A table of band gaps for crystals of three elements

For this exercise we take 11 crystals of three elements and tabulate their band gaps, values that were calculated with HSE06 using VASP. Before these calculations, the structures were relaxed with PBE, a different method. The mean atomic mass is simply obtained from the formula of each crystal, not from the calculations.

```
crystal          structure  band gap (eV)  mean atomic mass (u)
KHgSb                P-6m2            0.0                 120.5
KTaSe3    cubic perovskite            0.0                  91.4
HgPb2S3              P-3m1            0.6                 118.5
Pb4TeSe3             Pm-3m            0.8                 149.2
Ag4I3Cl              Pm-3m            1.5                 106.0
TiPtSi        half-Heusler            1.7                  90.3
ZrTiO4                Cmmm            3.6                  33.8
LaScO3              I4/mcm            4.7                  46.4
K3BrCl2              P-6m2            5.5                  44.7
ZrSiO4              I4_1/a            5.9                  30.6
Li4Br3Cl             Pm-3m            6.4                  37.9
```

Broadly speaking, the crystals with a larger band gap are those with a lower mean atomic mass, though the link is a tendency rather than a rule. Pb4TeSe3 and KTaSe3 go against this tendency. Pb4TeSe3 has the larger band gap (0.8 eV against 0.0 eV), yet its mean atomic mass is higher: 149.2 u against 91.4 u. Averaging the band gap over the 3 crystals that contain oxygen gives 4.7 eV, compared with 2.1 eV for the rest.